## The density, volume per atom and density of states near the Fermi level of crystals of two elements

The table below lists the density, volume per atom and density of states near the Fermi level of 18 crystals of two elements, as calculated with r2SCAN-L in VASP 6.6.1.

| crystal | structure | density (g/cm³) | volume per atom (Å³) | DOS within 0.2 eV of the Fermi level (states/eV per atom) |
|---|---|---|---|---|
| In2Au | P4/mmm | 9.81 | 24.080 | 0.4 |
| Ag3Sn | Fm-3m | 9.43 | 19.482 | 0.2 |
| InAg2 | Cmcm | 9.43 | 19.404 | 0.3 |
| Ag2Au | Cmcm | 12.79 | 17.861 | 0.3 |
| Zr2C | CdI2 type | 6.20 | 17.364 | 0.7 |
| In4C3 | R-3m | 6.84 | 17.186 | 0.0 |
| Pd3Sn | Fm-3m | 11.07 | 16.422 | 0.4 |
| PtSi2 | Pnnm | 8.59 | 16.189 | 0.3 |
| PtSi | Pnma | 12.06 | 15.363 | 0.2 |
| TiAl3 | Cu3Au type | 3.50 | 15.274 | 0.6 |
| Al5Mo | R32 | 4.25 | 15.028 | 0.3 |
| VGe | P2_13 | 7.16 | 14.336 | 0.5 |
| MoSi2 | Cmcm | 6.15 | 13.698 | 0.4 |
| RuSi | Pnma | 7.87 | 13.625 | 0.7 |
| V7Rh | Im-3m | 7.16 | 13.328 | 1.3 |
| V7Cu | Im-3m | 6.64 | 13.126 | 1.4 |
| Cr3Rh | Pm-3n | 8.84 | 12.155 | 1.6 |
| Cr3Si | Pm-3n | 6.81 | 11.223 | 0.7 |

The volume per atom ranges from 11.223 Å³ for Cr3Si to 24.080 Å³ for In2Au. As a rule, though not always, the crystals whose volume per atom is larger are those whose density of states near the Fermi level is lower.

Compare In2Au with PtSi. The volume per atom of In2Au is 24.080 Å³, that of PtSi 15.363 Å³, and yet the density of states near the Fermi level of In2Au (0.4 states/eV per atom) is higher than that of PtSi (0.2 states/eV per atom). Zr2C and Al5Mo also run against the tendency. Although the volume per atom of Zr2C is larger (17.364 Å³, compared with 15.028 Å³ for Al5Mo), its density of states near the Fermi level is higher, at 0.7 states/eV per atom as opposed to 0.3 states/eV per atom.